Calculations with LDA in GPAW 26.7.0 give the band gaps of the 12 crystals of space group I-4 that contain selenium shown in the table. The calculations use structures relaxed earlier with PBEsol. The column for mean atomic mass reflects the formula alone, not the calculations.

```
crystal	band gap (eV)	mean atomic mass (u)
Hg5Te4Se	0.000	159.2
CuAg2AsSe4	0.000	83.8
CdCuAgSnSe4	0.000	89.8
In2HgSe4	0.420	106.6
AlGaAg2Se4	0.530	78.5
AlInHgSe4	0.816	94.0
Ga2HgSe4	0.862	93.7
Zn5Te4Se	1.061	91.6
HgAl2Se4	1.401	81.5
ZnAl2Se4	2.086	62.2
Mg5Te4Se	2.183	71.1
BeSeO4	4.043	25.3
```

The mean band gap is 0.177 eV for the 3 crystals that contain silver and 1.430 eV for the remainder. Mean atomic mass and band gap tend to move in opposite directions, a higher mean atomic mass mostly going with a smaller band gap.

The tendency does not hold for AlInHgSe4 and CuAg2AsSe4: the mean atomic mass of AlInHgSe4 is higher (94.0 u against 83.8 u), while its band gap is larger (0.816 eV against 0.000 eV). The tendency likewise fails for Zn5Te4Se and AlGaAg2Se4, since Zn5Te4Se combines the higher mean atomic mass, 91.6 u against 78.5 u, with a larger band gap, 1.061 eV against 0.530 eV.

Such calculations leave open whether every one of these crystals can be made, and some are known only on paper.